**Calculated maximum atomic spin moment and band gap on the k-point mesh of crystals of space group P2_1/m that contain fluorine**

Listed in the table are the maximum atomic spin moment and band gap on the k-point mesh of 12 crystals of space group P2_1/m that contain fluorine, computed with r2SCAN using the VASP code. The structures themselves come from an earlier relaxation with PBE+U, not from the method used for the properties. A gap below 0.1 eV counts as zero.

| crystal | max. spin moment of an atom (μB) | gap on the k-point mesh (eV) |
|---|---|---|
| KNaMn2F6 | 4.60 | 3.31 |
| VTeO3F | 1.87 | 1.14 |
| SrVF7 | 0.00 | 2.42 |
| LiMn2AgF6 | 4.61 | 1.99 |
| TiMnO3F2 | 3.51 | 0.00 |
| K2MnFeF6 | 4.58 | 1.31 |
| Ba2MnFeF8 | 4.59 | 1.18 |
| KCrO2F | 2.07 | 1.25 |
| TlNiO2F2 | 1.04 | 0.00 |
| CrReO3F2 | 3.61 | 0.00 |
| BaVF7 | 0.00 | 2.52 |
| CrSbF7 | 3.71 | 0.60 |

In this table the band gap on the k-point mesh and the maximum atomic spin moment show no clear relation to each other.

A word of caution: calculations like these say nothing about whether every crystal here can be made, and some of them are known only on paper.